### Computed minimum optical phonon frequencies across crystals that contain oxygen

We calculated the minimum optical phonon frequencies for 12 crystals that contain oxygen using CHGNet 0.3.0 in the chgnet package, and the results are gathered in the table. Keep in mind that the mean atomic mass is simply worked out from the formula and is not an output of the calculations.

```
crystal,mean atomic mass (u),min. optical phonon at Γ (cm⁻¹)
Mn3O4 (F-43m),32.69,-451.22
LuAlBi2O6 (P4/mmm),71.59,-272.16
PbTiO3 (cubic perovskite),60.61,-225.71
Na2Ni3SbO8 (R-3m),33.70,-205.38
NbMnO4 (P2/c),35.31,-173.19
CrIn6O12 (R-3),49.10,-136.56
FeRuSb2O6 (R3),49.64,-58.44
FeNi2O3 (P-3m1),36.87,-49.28
Nb2O5 (Pmmn),37.97,28.46
MgHgW2O8 (P2),60.05,44.53
MnNi2O3 (P-3m1),36.72,99.90
ZnFeNiO4 (Imma),34.84,114.14
```

The minimum optical phonon frequency does not appear to depend in any clear way on the mean atomic mass for these crystals.

A word on the phonon frequencies listed here: any negative number marks an imaginary frequency, which tells us the structure is unstable in this form.